Formation energy and mean nearest-neighbour distance calculated for crystals that contain selenium

The following table contains calculated values of formation energy and mean nearest-neighbour distance for 9 crystals that contain selenium. The calculations were carried out in VASP 6.6.1 with PBEsol. The mean atomic mass in the table is not a result of the calculations. It follows directly from the formula.

```
crystal,structure,mean atomic mass (u),formation energy (eV/atom),mean nearest-neighbour distance (Å)
SrSeO4,F-43m,38,-1.44,1.896
ZrTiSeS3,Amm2,52,-1.27,2.447
Mg3ZnSe2S2,P3m1,45,-1.14,2.451
Cd5HgSeS5,P3m1,83,-0.53,2.539
Cd4HgSe5,P6_3mc,105,-0.48,2.641
Sn4TeSe2S,Cm,99,-0.40,2.923
Zn3HgTe3Se,Cm,107,-0.36,2.575
MgCu7Se2S6,P3m1,51,-0.31,2.246
InAgTeSe,Pc,107,-0.28,2.639
```

A higher mean atomic mass mostly goes with a higher formation energy in this table, but not in every case. The trend does not hold everywhere. Compared with MgCu7Se2S6, Cd4HgSe5 has a higher mean atomic mass (105 u against 51 u), but its formation energy is lower (−0.48 eV/atom against −0.31 eV/atom). The mean atomic mass of ZrTiSeS3 (52 u) is close to that of MgCu7Se2S6 (51 u). Their formation energy, however, differs clearly, with −1.27 eV/atom for ZrTiSeS3 against −0.31 eV/atom for MgCu7Se2S6. Calculations like these are not able to show that every one of these crystals can be made. A number of them exist only on paper.